**Calculated densities of states near the Fermi level for crystals of space group I4/mmm**

The following table covers 18 crystals of space group I4/mmm and gives their densities of states near the Fermi level as calculated with PBE in FLEUR. The crystal structures come from an earlier relaxation with LDA. The mean atomic mass does not come from the calculations. It follows directly from the formula.

| crystal | mean atomic mass (u) | DOS within 0.2 eV of the Fermi level (states/eV per atom) |
|---|---|---|
| In4Au3 | 150 | 0.29 |
| Hg3TeS2 | 132 | 0.39 |
| Sn | 119 | 0.51 |
| In | 115 | 0.43 |
| In4Ag3 | 112 | 0.32 |
| W4N3 | 111 | 0.67 |
| SrAg2Sn2 | 108 | 0.31 |
| LaPd2As2 | 100 | 0.31 |
| SrZn2Ag2 | 87 | 0.45 |
| Ti2Ag | 68 | 0.71 |
| TaAl3 | 65 | 0.15 |
| Cu | 64 | 0.30 |
| Mo4N3 | 61 | 0.87 |
| Nb4N3 | 59 | 0.39 |
| BaAl4 | 49 | 0.27 |
| CaCu2Si2 | 45 | 0.30 |
| Ca2CuCl2O2 | 35 | 0.12 |
| TiAl3 | 32 | 0.42 |

At 0.87 states/eV per atom, the density of states near the Fermi level of Mo4N3 is the highest in the set. Ca2CuCl2O2 has the lowest, 0.12 states/eV per atom. In this set the density of states near the Fermi level does not follow the mean atomic mass in any clear way. With a mean atomic mass of 112 u for In4Ag3 and 111 u for W4N3, the two match closely, yet their densities of states near the Fermi level differ clearly: 0.32 states/eV per atom against 0.67 states/eV per atom.